Listed below are the calculated mean nearest-neighbour distance and bulk modulus of 10 crystals of space group P3m1. The calculations were done with PET-OMAD-S in UPET.

| crystal | mean nearest-neighbour distance (Å) | bulk modulus (GPa) |
|---|---|---|
| Zn2HgS3 | 2.3489 | 68.2 |
| ScAl2Ga3N6 | 1.9346 | 176.6 |
| Mg2Hg2SeS3 | 2.5042 | 53.9 |
| Ga2In4Sb3P3 | 2.5589 | 52.7 |
| TaSi3Ge3C | 2.2235 | 100.8 |
| MgHg2SeS2 | 2.5124 | 53.7 |
| In2PN | 2.2675 | 85.1 |
| AlGa4InN6 | 1.9489 | 170.4 |
| MgZnCd4Te4Se2 | 2.6759 | 43.2 |
| Al5GaAs2N4 | 1.9978 | 122.4 |

Sorted by bulk modulus, the crystals stand in the reverse sequence to that sorted by mean nearest-neighbour distance, with no exceptions.